Here we turn to 12 films that contain niobium. Their density of states near the Fermi level and work function, as calculated with PBEsol in SIESTA, are listed in the table that follows. The starting point for these calculations was a set of structures already relaxed with r2SCAN.

| crystal | crystal structure | film | DOS within 0.2 eV of the Fermi level (states/eV per atom) | work function (eV) |
|---|---|---|---|---|
| NbVC(11-20) | P3m1 | 7.5 Å | 0.77 | 2.99 |
| HfTiNbN3(11-20) | P3m1 | 7.7 Å | 0.48 | 3.00 |
| Ti2NbN3(001) | I4/mmm | 19.2 Å | 0.44 | 3.16 |
| TiNb2N3(010) | Cmcm | 15.3 Å | 0.42 | 3.25 |
| TiNbC2(11-20) | R-3m | 4.6 Å | 0.61 | 3.67 |
| Nb2CN(100) | Imm2 | 6.0 Å | 0.61 | 3.72 |
| Nb2Al3Ni(10-10) | P6_3/mmc | 8.9 Å | 0.66 | 3.85 |
| Nb8Sn(110) | I4/mmm | 13.9 Å | 1.22 | 4.12 |
| Nb2Mo3(110) | I4/mmm | 4.5 Å | 1.25 | 4.14 |
| NbB2(10-11) | P6/mmm | 4.2 Å | 0.28 | 4.55 |
| NbNi3(100) | Pmmn | 6.3 Å | 0.49 | 4.60 |
| NbCrO4(100) | I-4m2 | 5.8 Å | 0.27 | 4.62 |

In the table, Nb2Mo3(110) has the highest density of states near the Fermi level and NbCrO4(100) the lowest, with values of 1.25 states/eV per atom and 0.27 states/eV per atom respectively. For these crystals, knowing the density of states near the Fermi level tells us little about the work function, since the two are not clearly related here.